For 10 films with (11-20) faces we calculated the mean nearest-neighbour distance and band gap with LDA, running VASP, and the results are summarised below.

| crystal | crystal structure | film | mean nearest-neighbour distance (Å) | band gap (eV) |
|---|---|---|---|---|
| CaZrO3(11-20) | P3m1 | 5.3 Å | 2.042 | 3.48 |
| Li2NbBiO6(11-20) | R-3 | 5.1 Å | 1.921 | 1.25 |
| HfSiC2(11-20) | P3m1 | 8.3 Å | 1.900 | 1.22 |
| Al2AsP(11-20) | P3m1 | 5.9 Å | 2.349 | 1.04 |
| MgAl2(11-20) | – | 7 Å, Al at the surface | 2.786 | 0.00 |
| MnTe(11-20) | NiAs type | 4.0 Å | 2.551 | 0.00 |
| MgAg(11-20) | R-3m | 4.5 Å | 2.779 | 0.00 |
| LaY(11-20) | WC type | 7.1 Å | 3.407 | 0.00 |
| CrCuSe2(11-20) | R3m | 7.3 Å | 2.339 | 0.00 |
| Al3NiPd(11-20) | P3m1 | 6.1 Å | 2.428 | 0.00 |

The mean nearest-neighbour distance generally runs against the band gap: where one is larger, the other is usually smaller. One exception is CaZrO3(11-20), whose band gap of 3.48 eV is larger than the 1.22 eV of HfSiC2(11-20), whilst its mean nearest-neighbour distance, 2.042 Å, is larger than 1.900 Å.